The table lists Debye temperature, Young's modulus and Poisson's ratio for 11 crystals of three elements, calculated at the PBEsol level with the unnamed code.

| crystal | structure | elastic Debye temperature (K) | Young's modulus (GPa) | Poisson's ratio |
|---|---|---|---|---|
| Ti3TaMn4 | Fmmm | 459 | 239.1 | 0.3141 |
| MgGeBi2 | I-42d | 140 | 31.4 | 0.3563 |
| CsRb5O6 | Imm2 | 184 | 26.2 | 0.3437 |
| In5BN6 | P31m | 443 | 181.2 | 0.3083 |
| GdScO3 | Pnma | 510 | 219.3 | 0.2912 |
| ZrHfN | Pmn2_1 | 408 | 245.4 | 0.2872 |
| VNi4Mo | Pmmn | 499 | 277.0 | 0.3149 |
| Ta3AlC | Pm-3m | 159 | 49.9 | 0.4623 |
| ZnHg3Se4 | Cm | 163 | 43.7 | 0.3601 |
| LuTaN2 | P6_3/mmc | 546 | 474.6 | 0.2155 |
| HfMnN2 | P3m1 | 461 | 251.6 | 0.3426 |

Extremes of Poisson's ratio: Ta3AlC at 0.4623 and LuTaN2 at 0.2155. Crystals with a higher Debye temperature mostly have a lower Poisson's ratio. VNi4Mo and ZrHfN run against this trend. The Debye temperature of VNi4Mo is higher (499 K against 408 K), but its Poisson's ratio is higher (0.3149 against 0.2872). Averaged over the 4 crystals that contain nitrogen, the Poisson's ratio is 0.2884. The remaining crystals average 0.3489.